Crystals that contain selenium: effective electron mass, band gap and mean nearest-neighbour distance

Calculated effective electron mass, band gap and mean nearest-neighbour distance are tabulated for 20 crystals that contain selenium. Calculations were done with PW91 in SIESTA 5.4.2. The mean atomic mass column is fixed by composition and is not a result of the calculations.

```
crystal,structure,electron mass (mₑ),mean atomic mass (u),band gap (eV),mean nearest-neighbour distance (Å)
Cd4Te3Se,Cm,0.05,114,0.45,2.779
MgCd4Te2Se3,R3m,0.07,97,0.36,2.713
ZnBe2Cd4HgSe8,Cm,0.09,85,0.77,2.450
Cd7SeS6,R3m,0.11,76,0.75,2.582
ZnIn4CdSe8,C2,0.11,91,0.80,2.590
ZnIn2Se4,Aem2,0.11,87,0.88,2.562
Mg3Hg2SeS4,R3m,0.11,68,0.52,2.528
Cd6SeS5,P3m1,0.11,76,0.86,2.564
MgCd3Se2S2,Cm,0.13,73,1.06,2.570
MgCd4SeS4,R3m,0.13,68,0.95,2.555
Zn6SeS5,P3m1,0.16,53,1.74,2.361
NaBiSe2,R-3m,0.17,97,1.10,3.014
Mg2HgSeS2,Imm2,0.18,65,1.32,2.527
Mg4TeSe2S,Pmm2,0.21,52,1.84,2.608
Mg6ZnSe7,R-3m,0.31,55,1.19,2.750
K2Se,antifluorite,0.32,52,2.25,3.327
Rb2Se,antifluorite,0.33,83,1.96,3.466
ZnHgSeSO8,Pm,0.38,42,1.61,1.710
RbAuSe,Cmcm,0.46,120,1.73,2.822
Cs2Rb2Se3S3,Cm,0.63,77,0.87,2.767
```

Where the band gap is larger, the effective electron mass is usually larger as well. The trend is not followed by Zn6SeS5 and Cs2Rb2Se3S3. The band gap of Zn6SeS5 is larger (1.74 eV, against 0.87 eV for Cs2Rb2Se3S3), while the effective electron mass of Zn6SeS5, at 0.16 mₑ, is smaller than the 0.63 mₑ of Cs2Rb2Se3S3. The largest effective electron mass is found for Cs2Rb2Se3S3 (0.63 mₑ), the smallest for Cd4Te3Se (0.05 mₑ).